A table of sodium-doped crystals and their change in volume per atom and distance to the site's neighbours

This table collects 8 sodium-doped crystals together with their change in volume per atom and distance to the site's neighbours. The values come from calculations with CHGNet 0.3.0, run in the chgnet package.

```
crystal   crystal structure                      defect  change in volume (%)  mean distance to neighbours (Å)
LiOsO3                 R-3c  Na-doped, cell of 40 atoms                  1.49                             2.17
LiNbWO6                  R3  Na-doped, cell of 36 atoms                  2.89                             2.43
BaCl2              fluorite  Na-doped, cell of 24 atoms                  0.14                             3.24
CuInS2                I-42d  Na-doped, cell of 40 atoms                  0.01                             2.69
CaF2               fluorite  Na-doped, cell of 24 atoms                  0.37                             2.49
MgAlInO4                R3m  Na-doped, cell of 28 atoms                  2.56                             2.17
CaSi2                  R-3m  Na-doped, cell of 24 atoms                 -0.30                             3.07
KLaTi2O6             P4/mmm  Na-doped, cell of 40 atoms                 -0.58                             2.84
```

The change in volume per atom and the distance to the site's neighbours tend to move in opposite directions: where the change in volume per atom is larger, the distance to the site's neighbours is mostly smaller. The trend is not followed by Na-doped BaCl2 and Na-doped KLaTi2O6. The change in volume per atom of Na-doped BaCl2 is larger (0.14 %, against -0.58 % for Na-doped KLaTi2O6), while the distance to the site's neighbours of Na-doped BaCl2, at 3.24 Å, is larger than the 2.84 Å of Na-doped KLaTi2O6. On average, the change in volume per atom is 1.59 % for the 4 crystals that contain oxygen and 0.06 % for the remaining ones.